Table of surface energy, mean nearest-neighbour distance, band gap and electron affinity for films with (010) faces that contain bismuth

The table lists surface energy, mean nearest-neighbour distance, band gap and electron affinity for 13 films with (010) faces that contain bismuth, calculated at the PBEsol level with VASP.

```
crystal           crystal structure    film  surface energy (J/m²)  mean nearest-neighbour distance (Å)  band gap (eV)  electron affinity (eV)
Li2ScBiS4(010)                 C2/m   7.6 Å                  0.599                                2.425            2.3                   3.224
Tl2BiSbSe4(010)                C2/m   4.2 Å                  0.245                                2.744            1.5                   3.320
Bi3SbTe3Se3(010)                 Cm   4.2 Å                  0.295                                2.700            1.3                   3.560
Bi3SbTe5Se(010)                  Cm   4.3 Å                  0.294                                2.777            1.2                   3.598
Ba2TaBiO6(010)                 C2/m   9.0 Å                  0.908                                2.142            0.8                   3.611
Bi2Sb2Te5Se(010)                 Cm   4.3 Å                  0.279                                2.761            1.2                   3.614
NaBiS2(010)                    Fdd2  11.6 Å                  0.320                                2.683            0.9                   4.047
BiSI(010)                      Pnma   8.3 Å                  0.319                                2.688            1.9                   4.115
ZnBi(010)                      Pbca   7.9 Å                  0.157                                2.704            0.2                   4.141
BiSb3Te4Se2(010)                 Cm   8.4 Å                  0.376                                2.738            0.7                   4.143
Al3InBi3As(010)                  Cm  11.1 Å                  0.404                                2.625            0.3                   4.152
BiSbSe3(010)                     Cc  14.9 Å                  0.183                                2.685            0.7                   4.182
CdBiS2Br(010)                  C2/m   6.0 Å                  0.552                                2.594            1.0                   4.591
```

- The surface energy ranges from 0.157 J/m² for ZnBi(010) to 0.908 J/m² for Ba2TaBiO6(010).
- As a rule, though not strictly, the mean nearest-neighbour distance falls as the surface energy rises in this table.
- Bi3SbTe5Se(010) and ZnBi(010) go against this tendency: Bi3SbTe5Se(010) has the higher surface energy (0.294 J/m² against 0.157 J/m²), yet its mean nearest-neighbour distance is larger (2.777 Å against 2.704 Å).
- Averaged over the 6 crystals that contain selenium, the surface energy is 0.279 J/m², compared with 0.466 J/m² for the rest.